## Lattice parameter a and density of crystals of space group P4_2/mmc

Here we look at 7 crystals of space group P4_2/mmc. The table shows their lattice parameter a and density. We calculated these values with LDA, using SIESTA 5.4.2. The column with the mean atomic mass needs no calculation. You can get it from the formula alone.

| crystal | a (Å) | density (g/cm³) | mean atomic mass (u) |
|---|---|---|---|
| NiO | 2.74 | 6.666 | 37.3 |
| CuO | 2.86 | 6.377 | 39.8 |
| AgO | 3.19 | 7.391 | 61.9 |
| CuS | 3.39 | 4.648 | 47.8 |
| PtS | 3.44 | 10.463 | 113.6 |
| CuSe | 3.58 | 5.876 | 71.3 |
| TaO2F | 3.90 | 6.628 | 58.0 |

The lattice parameter a is largest for TaO2F. Its value is 3.90 Å. The lattice parameter a is smallest for NiO. Its value is 2.74 Å. Now compare the lattice parameter a with the mean atomic mass. Crystals with a larger lattice parameter a mostly have a higher mean atomic mass as well. This is a tendency, not a strict rule. The trend has exceptions, and TaO2F and PtS are one example. TaO2F has a larger lattice parameter a than PtS (3.90 Å versus 3.44 Å). Still, the mean atomic mass of TaO2F is lower (58.0 u versus 113.6 u). Here one element moves down its group: CuO 2.86 Å, CuS 3.39 Å, CuSe 3.58 Å. The lattice parameter a becomes larger with every step.